Below are 9 crystals that contain arsenic with their volume per atom and formation energy. The values come from calculations with PBE, run in the unnamed code. Mean atomic mass is fixed by the formula. It is not an output of the calculations.

```
crystal      structure  volume per atom (Å³)  mean atomic mass (u)  formation energy (eV/atom)
GaB6As              C2                10.919                  26.2                      0.0263
In2AsO5            P-1                13.926                  48.1                     −1.3658
Ta2NbAsO10        Amm2                16.365                  49.3                     −2.2903
LiZnFe2As2        P4mm                14.351                  55.6                     −0.2641
Cd4Cu4AsP3       P-43m                18.721                  72.6                      0.0797
Mn3NiSb3As5         Pm                17.854                  80.3                     −0.1047
Cs7K5In2As6         Pm                42.245                  90.3                     −0.3871
In4SbAs2P         Aem2                30.400                  95.2                     −0.1865
Hg2AsBr           R-3m                26.643                 139.0                     −0.0587
```

The volume per atom ranges from 10.919 Å³ for GaB6As to 42.245 Å³ for Cs7K5In2As6. The mean atomic mass and the volume per atom tend to rise together. A higher mean atomic mass mostly goes with a larger volume per atom. One exception is Hg2AsBr. It has a higher mean atomic mass than Cs7K5In2As6 (139.0 u against 90.3 u), but a smaller volume per atom (26.643 Å³ against 42.245 Å³). The 3 crystals that contain indium have a mean volume per atom of 28.857 Å³. The others have a mean of 17.476 Å³.